**Shear modulus, bulk modulus and mean nearest-neighbour distance of crystals that contain aluminium**

For 15 crystals that contain aluminium we calculated the shear modulus, bulk modulus and mean nearest-neighbour distance with PET-OMat-S in UPET 0.3.1, and the results are gathered in the table below.

```
crystal              shear modulus (GPa)  bulk modulus (GPa)  mean nearest-neighbour distance (Å)
TaAlFe2 (Heusler)                  140.9               220.7                                 2.56
YAlIn2N4 (Cmmm)                     84.0               170.8                                 2.21
ScAl2RuO6 (R3)                      80.6               193.5                                 1.92
AlCo2Pt (Pmmm)                      73.2               173.1                                 2.50
Ti2TaAl2W3 (C2)                     71.7               176.8                                 2.59
HfAlPd6 (P4/mmm)                    67.1               165.6                                 2.77
Al6Co3Ni2Ag (P-3m1)                 55.7               146.0                                 2.47
LaTiAl4 (P6/mmm)                    48.5                74.4                                 2.77
AlCo4Si3Ge4 (I-42m)                 46.8               130.2                                 2.37
Al6As5P (Pm)                        40.4                69.9                                 2.45
Al2In2AsP3 (Pmm2)                   36.2                67.0                                 2.45
Al2CdS4 (spinel)                    29.2                79.8                                 2.46
TiAlAg6 (Pmm2)                      26.8                96.6                                 2.85
AlGa2InS6 (R3)                      25.4                79.5                                 2.42
SrAlCdSi2 (P3m1)                    16.3                45.5                                 2.73
```

The highest bulk modulus in the table belongs to TaAlFe2 (220.7 GPa), and the lowest to SrAlCdSi2 (45.5 GPa). As a rule of thumb for this table, a higher bulk modulus goes along with a higher shear modulus, though not in every case. One exception to this is TiAlAg6, which has a higher bulk modulus than LaTiAl4 (96.6 GPa against 74.4 GPa), yet its shear modulus of 26.8 GPa is lower than the 48.5 GPa of LaTiAl4.